## Exercise: band gaps for a set of crystals that contain magnesium

Consider the following 7 crystals that contain magnesium. Their band gaps were calculated using GPAW at the rSCAN level, and the results are given in the table. Before these calculations were made, each structure was relaxed using r2SCAN. The mean atomic mass listed here is fixed by the formula and is not part of the computed data.

| crystal | structure | mean atomic mass (u) | band gap (eV) |
|---|---|---|---|
| MgHg2Te2Se | P3m1 | 126.6 | 0.0 |
| MgAlAu2 | P6_3/mmc | 111.3 | 0.0 |
| LiMg2Hg | Heusler | 64.0 | 0.0 |
| Mg3As2 | Pn-3m | 44.6 | 1.2 |
| RbMgSb | P4/nmm | 77.2 | 1.5 |
| Mg3ZnO4 | P-6m2 | 25.3 | 3.0 |
| MgZnO2 | R-3m | 30.4 | 3.4 |

Crystals with a higher mean atomic mass tend, on the whole, to have a smaller band gap. Compare RbMgSb with LiMg2Hg: RbMgSb has the higher mean atomic mass, 77.2 u as against 64.0 u, and yet its band gap (1.5 eV) is larger than that of LiMg2Hg (0.0 eV).